## Calculated lattice parameter a and band gap of crystals with the zinc-blende structure that contain sulfur

Calculations with PBE in VASP give the lattice parameter a and band gap of 7 crystals with the zinc-blende structure that contain sulfur, collected in the table. The column of mean atomic mass is derived from the formula alone.

```
crystal,a (Å),band gap (eV),mean atomic mass (u)
SeS,6.0647,0.0,55.5
CdS,5.9359,1.0,72.2
MgS,5.6928,3.4,28.2
HgS,6.0011,0.0,116.3
GeS,6.0879,0.3,52.3
AgS,5.6997,0.0,70.0
MoS,5.4771,0.0,64.0
```

The band gap and the lattice parameter a show no clear relation in this table. With 6.0879 Å, GeS shows the largest lattice parameter a. MoS shows the smallest, with 5.4771 Å.

Compared with measurement, PBE generally yields band gaps that are too small.